The following table presents the mean nearest-neighbour distance and surface energy of 14 films with (010) faces, as calculated with PET-OMat-S using UPET.

```
crystal	crystal structure	film	mean nearest-neighbour distance (Å)	surface energy (J/m²)
LiBeBO3(010)	P-1	7.9 Å	1.4962	1.2
FeB4(010)	Pnnm	5.3 Å	1.7365	3.9
TaNbO5(010)	Cm	5.8 Å	1.8820	0.6
YAl2GaN4(010)	C2/m	6.1 Å	1.9129	1.6
TlSn2SbO6(010)	Amm2	8.6 Å	2.0658	0.4
TaNb2N3(010)	Amm2	7.4 Å	2.1477	2.7
HfNb2CN2(010)	Imm2	4.4 Å	2.1639	1.3
TaNbC2(010)	C2/m	14.2 Å	2.1926	2.8
MnWSi2(010)	Amm2	6.0 Å	2.4030	2.2
NiCu2(010)	Immm	3.5 Å	2.4529	1.9
TiTaSi2(010)	Pmc2_1	10.0 Å	2.4807	2.4
GaInAs2(010)	Cm	10.5 Å	2.5312	0.5
ZrPtSi(010)	Pnma	3.9 Å	2.5857	2.1
GaIn3Sb4(010)	Cm	6.9 Å	2.7835	0.4
```

In the present set, the surface energy offers no clear indication of the mean nearest-neighbour distance. Taken as a group, the 3 crystals that contain oxygen reach a mean surface energy of 0.7 J/m². The mean for the rest of the table is 2.0 J/m².